Calculated with MACE-MPA-0+D3(BJ) in MACE, the maximum shift of a host atom and outward shift of the neighbours of 8 tantalum vacancies are collected in the table below.

| crystal | crystal structure | defect | max. shift of a host atom (Å) | mean outward shift of neighbours (Å) |
|---|---|---|---|---|
| Ba2TaAlO6 | Fm-3m | Ta vacancy, cell of 39 atoms | 0.172 | 0.2 |
| K3Ta2NbO9 | P-3m1 | Ta vacancy, cell of 29 atoms | 0.205 | 0.1 |
| LiTaO3 | R3c | Ta vacancy, cell of 39 atoms | 0.407 | 0.2 |
| TaSbO5 | Amm2 | Ta vacancy, cell of 27 atoms | 0.438 | 0.1 |
| LuScTa2O8 | P2 | Ta vacancy (site 1 of 2), cell of 23 atoms | 0.791 | 0.0 |
| LiTa2AgO6 | R3 | Ta vacancy (site 1 of 2), cell of 39 atoms | 0.890 | 0.2 |
| TaNbO5 | P2_1/m | Ta vacancy, cell of 27 atoms | 1.175 | -0.1 |
| LaTa2AlO8 | C2 | Ta vacancy (6-fold site), cell of 35 atoms | 1.636 | 0.7 |

At the top of the outward shift of the neighbours range sits the Ta vacancy in LaTa2AlO8 with 0.7 Å. At the bottom is the Ta vacancy in TaNbO5 with -0.1 Å. No clear relation between outward shift of the neighbours and maximum shift of a host atom shows up in this table.